## Results for crystals that contain aluminium: elastic constant C12, minimum optical phonon frequency and formation energy

Below are 14 crystals that contain aluminium. Their elastic constant C12, minimum optical phonon frequency and formation energy come from PET-OMat-S+D3(BJ) calculations run in UPET 0.3.1. Unlike the other columns, the mean atomic mass comes from the formula, not from the calculations.

| crystal | C12 (GPa) | min. optical phonon at Γ (cm⁻¹) | formation energy (eV/atom) | mean atomic mass (u) |
|---|---|---|---|---|
| AlGa2InTe4 (P3m1) | 21.37 | 11 | -0.291 | 99 |
| Al3Ga5Se8 (P3m1) | 25.59 | 13 | -0.596 | 66 |
| Al2GaSbP2 (I-4m2) | 28.94 | 70 | -0.290 | 51 |
| Al3Ga5S8 (P3m1) | 31.82 | 18 | -0.802 | 43 |
| AlIn4Sb3As2 (R3m) | 33.75 | 23 | -0.072 | 100 |
| AlAgHg2Te4 (I-42m) | 37.77 | 21 | -0.176 | 131 |
| Al2Ga2InP5 (R3m) | 49.64 | 46 | -0.410 | 46 |
| Sc2AlGaN4 (P4/mmm) | 70.27 | 116 | -1.338 | 30 |
| Al4SeC2S (I-4) | 76.10 | 159 | -0.531 | 30 |
| YSc4Al2N7 (R3m) | 124.91 | 89 | -1.799 | 30 |
| Sc2AlInN4 (R-3m) | 125.68 | 117 | -1.299 | 36 |
| YAlGa2N4 (I-4) | 126.85 | 177 | -0.992 | 39 |
| Sc2Al2InN5 (R-3m) | 129.07 | 101 | -1.308 | 33 |
| Sc2AlN3 (R3) | 174.00 | 131 | -1.705 | 26 |

No crystal here has a minimum optical phonon frequency above that of YAlGa2N4, which is 177 cm⁻¹, and none has one below that of AlGa2InTe4, which is 11 cm⁻¹. Sorting by minimum optical phonon frequency roughly sorts by elastic constant C12 as well, in the same direction. One case against the tendency: Al4SeC2S has a minimum optical phonon frequency of 159 cm⁻¹ and Sc2Al2InN5 one of 101 cm⁻¹, but the elastic constant C12 of Al4SeC2S (76.10 GPa) is lower than that of Sc2Al2InN5 (129.07 GPa). A further case is Al2GaSbP2 compared with AlAgHg2Te4. Although Al2GaSbP2 has the higher minimum optical phonon frequency of the two, at 70 cm⁻¹ against 21 cm⁻¹, it shows the lower elastic constant C12, 28.94 GPa against 37.77 GPa. The 6 crystals that contain nitrogen have a mean minimum optical phonon frequency of 122 cm⁻¹, the others one of 45 cm⁻¹.